Films that contain chlorine, calculated minimum direct gap, ionisation energy and mean nearest-neighbour distance

Listed below are 7 films that contain chlorine together with their minimum direct gap, ionisation energy and mean nearest-neighbour distance. All values were calculated with r2SCAN using the unnamed code.

```
crystal              crystal structure                     film  minimum direct gap (eV)  ionisation energy (eV)  mean nearest-neighbour distance (Å)
Sr3Ge2PbCl12(11-20)                  –   8 Å, Ge at the surface                     3.59                    6.69                               2.8276
Ca2BrCl3(11-20)                  P-6m2                    7.1 Å                     4.85                    6.58                               2.6591
Sr10N5Cl2F3(001)                     –  13 Å, Cl at the surface                     1.50                    3.28                               2.5722
GaCl2(001)                        Pnna                   14.2 Å                     4.35                    7.40                               2.3142
CuCl(110)                  zinc blende                    9.4 Å                     1.47                    5.35                               2.2634
Li2ClF(110)                     P4/mmm                   21.2 Å                     7.17                    7.87                               2.1096
KClO3(010)                      P2_1/m                   14.0 Å                     5.66                    6.93                               1.7386
```

In general, the ionisation energy is higher where the minimum direct gap is larger. An exception is found for Ca2BrCl3(11-20) and Sr3Ge2PbCl12(11-20): the minimum direct gap of Ca2BrCl3(11-20) is larger (4.85 eV against 3.59 eV), yet its ionisation energy is lower (6.58 eV against 6.69 eV). The largest minimum direct gap in the table is found for Li2ClF(110) (7.17 eV), the smallest for CuCl(110) (1.47 eV).